Here are the density, maximum zone-centre phonon frequency without LO shift and minimum optical phonon frequency of 12 crystals of two elements. None of these values is taken from experiment: each comes from my own r2SCAN+rVV10 calculation in the unnamed plane-wave code.

```
crystal  structure  density (g/cm³)  max. phonon at Γ, no LO shift (cm⁻¹)  min. optical phonon at Γ (cm⁻¹)
WSe2      P6_3/mmc            9.154                                310.17                            21.79
NiO2         P-3m1            5.222                                682.12                           533.51
As2S3         C2/m            3.750                                354.59                            58.59
ZnO         P4/nmm            5.150                                591.60                          -208.96
BaO2        I4/mmm            5.744                                913.53                           178.89
MoSe2          R3m            6.807                                352.41                           170.20
PbBr2         R-3m            5.777                                124.49                            65.10
PbO         P4/nmm            9.345                                420.91                            86.00
CaCl2     fluorite            2.491                                204.26                           165.20
CrBr3          R-3            4.577                                305.23                            74.36
CoBr2    CdI2 type            4.981                                196.31                           102.28
WSe2           R3m            9.132                                307.77                           176.36
```

In this table I find no clear relation between the maximum zone-centre phonon frequency without LO shift and the density. In this table PbO has the highest density, 9.345 g/cm³, and CaCl2 the lowest, 2.491 g/cm³.

In the table I list one phonon frequency as negative. That is how an imaginary frequency is written, and it means the structure is not stable in this form.